### Comparing volume per atom, density and band gap across crystals of space group F-43m that contain chlorine

To get a feel for how such data can be read, we start from a table of 10 crystals of space group F-43m that contain chlorine. Their volume per atom, density and band gap were calculated with PBEsol in VASP. We should keep in mind that the mean atomic mass is fixed by the formula and is therefore not a calculated result.

| crystal | mean atomic mass (u) | volume per atom (Å³) | density (g/cm³) | band gap (eV) |
|---|---|---|---|---|
| KCuWCl6 | 55 | 23.5 | 3.915 | 0.000 |
| InBSCl4 | 43 | 23.5 | 3.019 | 0.000 |
| KLiMoCl6 | 39 | 24.4 | 2.683 | 0.000 |
| CsRbAgAuCl6 | 74 | 25.9 | 4.719 | 0.000 |
| RbKTiCl6 | 43 | 26.2 | 2.716 | 2.078 |
| CsRbAgAsCl6 | 61 | 26.9 | 3.787 | 1.015 |
| RbKNaInCl6 | 48 | 27.9 | 2.830 | 3.142 |
| CsRbTiCl6 | 53 | 28.1 | 3.140 | 2.179 |
| CsRbAgSbCl6 | 66 | 29.2 | 3.752 | 1.106 |
| CsRbAgBiCl6 | 75 | 30.2 | 4.116 | 1.584 |

Going down a group of the periodic table, the band gap grows steadily in the series CsRbAgAsCl6 1.015 eV, CsRbAgSbCl6 1.106 eV, CsRbAgBiCl6 1.584 eV. There is a clear trend between the volume per atom and the band gap. On the whole, the crystals with a larger volume per atom also show a larger band gap.

Not every pair follows the trend, however. CsRbAgBiCl6 has a larger volume per atom than RbKNaInCl6, with 30.2 Å³ compared with 27.9 Å³, but its band gap of 1.584 eV is smaller than the 3.142 eV of RbKNaInCl6. Another case worth looking at is CsRbAgSbCl6, whose volume per atom of 29.2 Å³ is larger than the 26.2 Å³ of RbKTiCl6, while its band gap of 1.106 eV is nevertheless smaller than the 2.078 eV we find for RbKTiCl6. Among the crystals listed, 7 contain rubidium. Their band gap averages 1.586 eV, compared with 0.000 eV for the others.

Keep in mind that PBEsol tends to give band gaps that are smaller than those found in measurements.